### Results for crystals that contain bismuth: densities of states at the Fermi level

I ran PBE calculations in Quantum ESPRESSO 7.5 for 6 crystals that contain bismuth, and the table gives their densities of states at the Fermi level. I took the structures from an earlier relaxation with PBEsol. Mean atomic masses are taken from the formulas and are not calculated results.

```
crystal            mean atomic mass (u)  DOS at the Fermi level (states/eV per atom)
FeRuBi2O6 (R3)                     67.1                                        0.485
Mg2VBiN4 (I-4m2)                   45.6                                        0.419
Mg2TaBiN4 (I-4m2)                  61.8                                        0.093
Bi2O5 (Cmmm)                       71.1                                        0.395
Mg2NbBiN4 (I-4m2)                  50.8                                        0.145
Mg2BiSbN4 (I-4m2)                  54.4                                        0.180
```

Across the table, the density of states at the Fermi level and the mean atomic mass vary without a clear pattern between them. Along Mg2VBiN4 0.419 states/eV per atom, Mg2NbBiN4 0.145 states/eV per atom, Mg2TaBiN4 0.093 states/eV per atom, where one element moves down its group, the density of states at the Fermi level falls step by step.

The calculations here do not establish that each crystal can be made. A few of them exist only on paper.